Crystals that contain sulfur compared by effective electron mass and longitudinal speed of sound

The table lists effective electron mass and longitudinal speed of sound for 8 crystals that contain sulfur, calculated at the r2SCAN level with VASP.

| crystal | structure | electron mass (mₑ) | longitudinal speed of sound (km/s) |
|---|---|---|---|
| Cd4Se3S | P-43m | 0.1 | 3.75 |
| Mg2SeS | P-4m2 | 0.3 | 5.47 |
| MgS | P6_3mc | 0.3 | 6.58 |
| Mg4Te3S | Cm | 0.3 | 4.18 |
| CdSO4 | Cmcm | 0.4 | 4.84 |
| Hf2SN2 | P-3m1 | 0.4 | 5.55 |
| GeSnS4 | P222_1 | 0.5 | 3.27 |
| ScGaAg2S4 | I-42m | 1.1 | 4.44 |

The effective electron mass is largest for ScGaAg2S4, at 1.1 mₑ, and smallest for Cd4Se3S, at 0.1 mₑ. No clear trend links the longitudinal speed of sound to the effective electron mass for these crystals.